Calculated volume per atom, formation energy and density of crystals that contain iron

Using UPET 0.3.1 with PET-OMat-S, the volume per atom, formation energy and density were calculated for 10 crystals that contain iron, and the results are gathered in the table. The mean atomic mass in the table requires no calculation, since it follows from the formula.

| crystal | volume per atom (Å³) | formation energy (eV/atom) | mean atomic mass (u) | density (g/cm³) |
|---|---|---|---|---|
| Mg2FeH6 (Fm-3m) | 7.3 | −0.310 | 12.3 | 2.799 |
| FeNi3 (Pmmn) | 11.0 | −0.068 | 58.0 | 8.765 |
| V4Fe4N (Imm2) | 11.2 | −0.197 | 49.0 | 7.248 |
| MnFe3 (P4/mmm) | 11.2 | 0.040 | 55.6 | 8.220 |
| FeCo3Ni3Pt (P-4m2) | 11.6 | −0.044 | 75.5 | 10.826 |
| ZnFeCoSi (F-43m) | 12.1 | 0.012 | 52.1 | 7.167 |
| FeNi2Mo (P4/mmm) | 12.2 | −0.001 | 67.3 | 9.131 |
| Fe4Ni7Pt5 (Cmm2) | 12.7 | −0.169 | 100.6 | 13.118 |
| MnFeNiPt (Pmm2) | 13.1 | −0.149 | 91.1 | 11.543 |
| FeCoAgPb (F-43m) | 16.8 | 0.532 | 107.5 | 10.634 |

- The mean atomic mass and the volume per atom tend to rise together, with a higher mean atomic mass generally accompanied by a larger volume per atom.
- FeNi3 does not fit this tendency: its mean atomic mass is higher than that of ZnFeCoSi (58.0 u against 52.1 u), yet its volume per atom is smaller (11.0 Å³ against 12.1 Å³).
- On average, the volume per atom comes to 13.5 Å³ for the 3 crystals that contain cobalt and to 11.2 Å³ for the others.